## Calculated Young's modulus, longitudinal speed of sound and volume per atom for crystals that contain silicon

Here is a table of 14 crystals that contain silicon with their Young's modulus, longitudinal speed of sound and volume per atom, all calculated with r2SCAN in the unnamed code.

| crystal | structure | Young's modulus (GPa) | longitudinal speed of sound (km/s) | volume per atom (Å³) |
|---|---|---|---|---|
| Mg2Si | antifluorite | 118.65 | 7.947 | 21.2 |
| Ni3PtSi4 | Pm | 233.08 | 6.207 | 12.7 |
| SiGe2Sn | P-4m2 | 114.14 | 5.146 | 24.8 |
| SiGe4Sn3 | P-43m | 99.46 | 4.672 | 26.7 |
| Ag2HgSiTe4 | I-42m | 39.00 | 3.184 | 31.6 |
| Si6GeSn | Cm | 144.01 | 6.935 | 22.0 |
| Nb2SiC | P4/mmm | 299.14 | 7.395 | 14.1 |
| SiSn | zinc blende | 103.14 | 5.164 | 27.2 |
| TaNbW2Si8 | P-1 | 411.95 | 7.182 | 14.0 |
| Ca6SiGeN2 | Fm-3m | 102.04 | 6.475 | 21.9 |
| VWSi4 | Cmmm | 412.88 | 7.766 | 13.0 |
| MoSiC2 | P3m1 | 240.95 | 8.095 | 11.5 |
| Mg4HfSiO8 | F-43m | 196.70 | 7.348 | 10.5 |
| NbWSi4 | Cmmm | 406.39 | 7.535 | 14.0 |

Crystals with a higher Young's modulus tend to have a smaller volume per atom, though this is a tendency rather than a strict rule. TaNbW2Si8 and Mg4HfSiO8 are a case where the trend breaks. Although TaNbW2Si8 has the higher Young's modulus, at 411.95 GPa versus 196.70 GPa, its volume per atom is larger, at 14.0 Å³ versus 10.5 Å³. Splitting the table helps here: the 3 crystals that contain tungsten average 410.41 GPa in Young's modulus, the others 153.66 GPa.